The table below lists the maximum gap near the Fermi level and distance to the site's neighbours of 12 hafnium-doped crystals, calculated with r2SCAN in VASP 6.6.1.

```
crystal    crystal structure                      defect  max. gap near the Fermi level (eV)  mean distance to neighbours (Å)
ZrO2                P4_2/nmc  Hf-doped, cell of 24 atoms                                 4.6                           2.0509
ScNbSi2O8              I-4m2  Hf-doped, cell of 48 atoms                                 3.3                           2.1844
Ga2O3                   C2/m  Hf-doped, cell of 30 atoms                                 2.9                           2.0840
GaN                 wurtzite  Hf-doped, cell of 36 atoms                                 2.3                           2.0395
ScAlGaN3                P3m1  Hf-doped, cell of 24 atoms                                 1.6                           2.1923
Cs2TeI6                Fm-3m  Hf-doped, cell of 36 atoms                                 1.6                           2.8495
NbCu3Se4               P-43m  Hf-doped, cell of 32 atoms                                 1.5                           2.5129
YSc2Al2N5                R3m  Hf-doped, cell of 40 atoms                                 0.4                           2.1992
YSc5N6                  Pmmm  Hf-doped, cell of 24 atoms                                 0.4                           2.2238
InSb             zinc blende  Hf-doped, cell of 32 atoms                                 0.4                           2.8070
YP5                   P2_1/m  Hf-doped, cell of 36 atoms                                 0.4                           2.8325
InCuSe2                I-42d  Hf-doped, cell of 32 atoms                                 0.3                           2.5445
```

Of the crystals listed, Hf-doped ZrO2 has the largest maximum gap near the Fermi level, at 4.6 eV, while Hf-doped InCuSe2 has the smallest, at 0.3 eV. As a rule, though not without exceptions, a larger maximum gap near the Fermi level goes together with a smaller distance to the site's neighbours in this table. One departure from the trend: Hf-doped Cs2TeI6 has a larger maximum gap near the Fermi level than Hf-doped YSc2Al2N5 (1.6 eV versus 0.4 eV), while its distance to the site's neighbours is larger (2.8495 Å versus 2.1992 Å). Hf-doped ScNbSi2O8 and Hf-doped GaN do not follow the tendency either. For Hf-doped ScNbSi2O8 the maximum gap near the Fermi level is larger (3.3 eV, as opposed to 2.3 eV for Hf-doped GaN), whereas its distance to the site's neighbours is larger, 2.1844 Å compared with 2.0395 Å. Of the crystals listed, 3 contain oxygen. Their mean maximum gap near the Fermi level is 3.6 eV, while the others have a mean of 1.0 eV.